### Calculated band gaps for crystals of space group Cmc2_1

This table gives the band gaps of 8 crystals of space group Cmc2_1. The values are results of calculations with optB86b-vdW in VASP. A prior relaxation with r2SCAN provided the crystal structures. The column for mean atomic mass is taken from the formula alone, not from the calculations.

| crystal | band gap (eV) | mean atomic mass (u) |
|---|---|---|
| Ge2N2O | 2.9 | 37.85 |
| Al3As2P | 1.8 | 43.63 |
| CuPtAsS2 | 0.0 | 79.53 |
| In3As2P | 0.0 | 87.55 |
| Al2O3 | 4.3 | 20.39 |
| WP2 | 0.0 | 81.93 |
| Ga3As2P | 0.8 | 65.00 |
| MoP2 | 0.0 | 52.63 |

A single element changes in the series Al3As2P 1.8 eV, Ga3As2P 0.8 eV, In3As2P 0.0 eV, each time to the one below it. The band gap goes down each time. The mean atomic mass and the band gap tend to move in opposite directions. Where the mean atomic mass is higher, the band gap is mostly smaller. Not every pair follows this. Ga3As2P has a mean atomic mass of 65.00 u, and MoP2 one of 52.63 u. The band gap of Ga3As2P is larger, however, at 0.8 eV compared with 0.0 eV. Of the crystals listed, 5 contain phosphorus. Their mean band gap is 0.5 eV. The mean for the remainder is 2.4 eV.